## Worked example: the maximum zone-centre phonon frequency without LO shift and density of crystals of space group P6/mmm that contain silicon

The table below lists the maximum zone-centre phonon frequency without LO shift and density of 6 crystals of space group P6/mmm that contain silicon. All values were calculated with PET-MAD-S 1.6 in UPET 0.3.1.

```
crystal   max. phonon at Γ, no LO shift (cm⁻¹)  density (g/cm³)
LaAg3Si2                                 253.4             7.28
LaZn3Si2                                 311.7             5.98
LaRh3Si2                                 377.0             8.37
LaIr3Si2                                 388.2            12.67
LaRu3Si2                                 396.5             8.27
LuRu3Si2                                 440.0             9.53
```

The table suggests a connection between density and maximum zone-centre phonon frequency without LO shift. Crystals with a higher density usually show a higher maximum zone-centre phonon frequency without LO shift as well. The trend does not hold for LaAg3Si2 and LaZn3Si2. Although the density of LaAg3Si2 is higher (7.28 g/cm³ compared with 5.98 g/cm³), its maximum zone-centre phonon frequency without LO shift of 253.4 cm⁻¹ is lower than the 311.7 cm⁻¹ of LaZn3Si2.